## Elastic constant C13, elastic constant C44 and bulk modulus of crystals that contain phosphorus

We calculated elastic constant C13, elastic constant C44 and bulk modulus for 11 crystals that contain phosphorus. The method was PET-MAD-S 1.6, and the program was UPET 0.3.1.

```
crystal	structure	C13 (GPa)	C44 (GPa)	bulk modulus (GPa)
Al2In4Sb5P	P3m1	26.7	18.9	48.04
Al5PC3	P6_3mc	55.5	66.6	129.96
Al8Bi4AsP3	R3m	32.4	27.8	56.34
AlB3As2P2	R3m	63.5	76.4	115.92
Al2SbP	P4/mmm	40.0	33.5	79.93
Al3Ga3AsP5	P3m1	33.5	38.8	78.11
Sr2Y2P2C	P-6m2	25.0	20.2	55.23
VWPC	R3m	177.2	116.1	244.35
Ta4NbP5	P-6m2	124.2	163.4	165.15
AlB4P5	R3m	62.3	91.9	140.54
In5As2P2N	R3m	39.7	26.3	67.39
```

Sorting by the bulk modulus roughly sorts the crystals by the elastic constant C44 as well, in the same direction. One exception involves Al5PC3 and AlB3As2P2. Of the two, Al5PC3 has the higher bulk modulus, 129.96 GPa to 115.92 GPa. Its elastic constant C44, at 66.6 GPa, is lower than the 76.4 GPa of AlB3As2P2. The highest bulk modulus belongs to VWPC. The lowest belongs to Al2In4Sb5P.